Below are 10 crystals of space group Pm that contain phosphorus with their density and mean nearest-neighbour distance. The values come from PET-OMAD-S calculations run in UPET 0.3.1. The mean atomic mass is given for reference. It is derived from the formula, not computed.

```
crystal,density (g/cm³),mean atomic mass (u),mean nearest-neighbour distance (Å)
In4As3P,5.4,89.38,2.593
TaNbSbPS2,7.3,81.78,2.484
In4As2PN,5.7,81.76,2.383
TaNb3P4,7.3,72.95,2.442
GaInAsP,5.0,72.61,2.435
Zr4As5P3,6.5,69.37,2.659
Ga3InAs2P2,4.9,66.97,2.414
Al3GaAs2P2,3.5,45.31,2.385
Cu3PS4,4.3,43.73,2.170
ScAlGaBP4,3.1,34.55,2.184
```

The mean nearest-neighbour distance is largest for Zr4As5P3, at 2.659 Å, and smallest for Cu3PS4, at 2.170 Å. Crystals with a larger mean nearest-neighbour distance tend to have a higher density as well.

In4As3P and TaNb3P4 go against this. Although In4As3P has the larger mean nearest-neighbour distance of the two (2.593 Å and 2.442 Å), its density of 5.4 g/cm³ is lower than the 7.3 g/cm³ of TaNb3P4. Compare TaNb3P4 and GaInAsP. Their mean nearest-neighbour distances nearly match at 2.442 Å and 2.435 Å, while their densities are 7.3 g/cm³ and 5.0 g/cm³. Such calculations leave open whether every one of these crystals can be made. Some of them exist only on paper.